Results for crystals of three elements: elastic constant C12, volume per atom and density

The following table gives calculated values of the elastic constant C12, volume per atom and density for 15 crystals of three elements. All calculations were carried out with SevenNet-0 in SevenNet.

```
crystal            C12 (GPa)  volume per atom (Å³)  density (g/cm³)
NaPF6 (R-3)              7.9                  13.7              2.5
Mg3TeS2 (P3m1)          33.1                  26.5              2.8
AlCuF4 (R-3m)          170.1                  10.8              4.3
Si3Ge3N8 (R3)          141.7                  10.6              4.6
Ti2AlCu (P3m1)         101.2                  15.8              4.9
Ba3HfO5 (I4/mcm)        27.8                  19.4              6.4
Zr6C5N (P-3m1)         137.4                  13.0              6.6
V6SiSn (Pm-3)          131.7                  14.1              6.6
In2TeN (R-3m)           69.1                  21.4              7.2
Fe4AsP (P4mm)           97.5                  12.0              7.6
NbFe6Sn6 (P6/mmm)       90.9                  16.8              8.7
HfCdN2 (P3m1)          117.3                  13.8              9.6
CuAu5Sn6 (P-3m1)        66.3                  23.1             10.6
Mn2Ni3Pt3 (P4mm)       156.2                  13.1             13.8
FeHgPt2 (P4/mmm)       139.3                  16.2             16.6
```

The elastic constant C12 ranged from 7.9 GPa for NaPF6 to 170.1 GPa for AlCuF4. Crystals with a higher elastic constant C12 tended to have a smaller volume per atom. This did not hold for NbFe6Sn6 and NaPF6. The elastic constant C12 of NbFe6Sn6 was higher (90.9 GPa against 7.9 GPa), while its volume per atom was larger (16.8 Å³ against 13.7 Å³). A further exception was FeHgPt2. Its elastic constant C12 (139.3 GPa) was higher than that of Fe4AsP (97.5 GPa), yet its volume per atom (16.2 Å³) was larger than the 12.0 Å³ found for Fe4AsP.